Change in volume per atom and distance to the site's neighbours across arsenic-doped crystals that contain tin

The table below covers 13 arsenic-doped crystals that contain tin and gives the change in volume per atom and distance to the site's neighbours of each. PBEsol calculations in the unnamed code supply every value.

| crystal | crystal structure | defect | change in volume (%) | mean distance to neighbours (Å) |
|---|---|---|---|---|
| SnS2 | Fd-3m | As-doped, cell of 24 atoms | -2.0 | 2.49 |
| Sn3PbTe4 | Cmmm | As-doped, cell of 32 atoms | -1.9 | 2.95 |
| Sn3Te2S | P-3m1 | As-doped, cell of 24 atoms | -1.8 | 2.94 |
| Ga4SnSb2Se | I-42m | As-doped, cell of 40 atoms | -1.1 | 2.48 |
| SnPb3O6 | R-3 | As-doped, cell of 40 atoms | -1.0 | 1.90 |
| Si6Ge3Sn | R3m | As-doped, cell of 70 atoms | 0.1 | 2.47 |
| Si3Ge3Sn2 | P3m1 | As-doped, cell of 32 atoms | 0.3 | 2.59 |
| GeSn | wurtzite | As-doped, cell of 36 atoms | 0.4 | 2.70 |
| CdAg2SnSe2S2 | Fmm2 | As-doped, cell of 32 atoms | 0.5 | 2.55 |
| Si5GeSn2 | R3m | As-doped, cell of 48 atoms | 0.6 | 2.57 |
| SiGe2Sn | P-4m2 | As-doped, cell of 32 atoms | 0.6 | 2.57 |
| Sn2TeS3 | R-3m | As-doped, cell of 24 atoms | 0.9 | 2.75 |
| SnO2 | Pa-3 | As-doped, cell of 24 atoms | 9.3 | 2.26 |

Knowing the distance to the site's neighbours of a crystal here tells little about its change in volume per atom. The mean distance to the site's neighbours is 2.88 Å among the 3 crystals that contain tellurium and 2.46 Å among the others.